### A look at formation energy, Young's modulus and mean nearest-neighbour distance across crystals of space group Cm

Here are 11 crystals of space group Cm, and for each one we've got the formation energy, Young's modulus and mean nearest-neighbour distance, computed with PET-OMat-S using UPET 0.3.1. These calculations don't show which of the crystals can be made. A few of them are known only on paper.

| crystal | formation energy (eV/atom) | Young's modulus (GPa) | mean nearest-neighbour distance (Å) |
|---|---|---|---|
| Si4GeSnPbC5 | 0.4143 | 233.67 | 1.99 |
| Ta2W4CN5 | -0.5153 | 475.52 | 2.20 |
| Ta2W4C5N | -0.3020 | 570.25 | 2.21 |
| Ni5Pd3Si8 | -0.4562 | 155.70 | 2.33 |
| Al5As2P3 | -0.5656 | 109.19 | 2.40 |
| Ni2SbAs | -0.2485 | 106.44 | 2.47 |
| Nb3Co6CuW3 | -0.0618 | 267.04 | 2.50 |
| Ga3In2SbAs4 | -0.2429 | 74.08 | 2.54 |
| MgZn2HgTe4 | -0.4807 | 43.31 | 2.72 |
| In8CdHgSb8Se2 | -0.1700 | 43.20 | 2.80 |
| Mg2CdHgTe4 | -0.5905 | 32.29 | 2.83 |

Mean nearest-neighbour distance and Young's modulus mostly pull in opposite directions in this table. One exception is Ta2W4C5N against Si4GeSnPbC5: Ta2W4C5N has the larger mean nearest-neighbour distance (2.21 Å versus 1.99 Å), but its Young's modulus is higher, 570.25 GPa versus 233.67 GPa.

Likewise, for Nb3Co6CuW3 and Ni5Pd3Si8 the mean nearest-neighbour distance is larger for Nb3Co6CuW3 (2.50 Å vs. 2.33 Å), while the Young's modulus of Nb3Co6CuW3 is higher, 267.04 GPa against 155.70 GPa. Take the 3 crystals that contain tungsten: mean Young's modulus 437.60 GPa. The others: mean Young's modulus 99.73 GPa. Ta2W4C5N has the highest Young's modulus here, 570.25 GPa. At the other end is Mg2CdHgTe4, with 32.29 GPa.